Below are 13 crystals of four elements. For each one, the table shows the elastic constant C13 and minimum optical phonon frequency that come out of our MACE-MPA-0 calculations in MACE.

| crystal | C13 (GPa) | min. optical phonon at Γ (cm⁻¹) |
|---|---|---|
| MnFeNi3Pt3 (P4mm) | 169.75 | 94.5 |
| Sr2HfMnO6 (P4/mmm) | 70.84 | −101.1 |
| Na2SnPbO4 (P-6m2) | 19.29 | 46.2 |
| RbMg2AsSe (I-4m2) | 18.09 | 39.8 |
| AlIn3SbP3 (R3m) | 39.62 | 57.8 |
| Ga5InAs4P2 (R3) | 32.85 | 63.2 |
| Cs2Zn3SN2 (P6/mmm) | −2.55 | −142.2 |
| LuNbSi2O8 (I-4m2) | 131.74 | 136.2 |
| Ba3ZrSn2O9 (P4/mmm) | 78.70 | 69.0 |
| Ba3ZnP2Se (P4/mmm) | 17.31 | 39.8 |
| NbWSiC (P4/mmm) | 31.28 | −249.6 |
| Ba3RhSbO7 (I4mm) | 69.61 | 62.2 |
| LaGa2FePt (I-4m2) | 72.12 | 63.6 |

Of all these crystals, NbWSiC shows the lowest minimum optical phonon frequency at −249.6 cm⁻¹, while LuNbSi2O8 reaches 136.2 cm⁻¹, the highest minimum optical phonon frequency here. If we compare any two crystals, the one with the higher elastic constant C13 most often has the higher minimum optical phonon frequency as well. Compare Sr2HfMnO6 with Na2SnPbO4. With 70.84 GPa against 19.29 GPa, Sr2HfMnO6 has the higher elastic constant C13, yet its minimum optical phonon frequency of −101.1 cm⁻¹ comes out lower than the 46.2 cm⁻¹ we find for Na2SnPbO4. The elastic constant C13 doesn't separate Sr2HfMnO6 from Ba3RhSbO7 (70.84 GPa against 69.61 GPa), but the minimum optical phonon frequency does: −101.1 cm⁻¹ against 62.2 cm⁻¹.

Check the signs in the phonon table. A negative entry means the frequency is imaginary, and with an imaginary frequency the structure cannot stay stable in this form. These calculations do not tell us whether all of these crystals can be made, and some of them exist only on paper.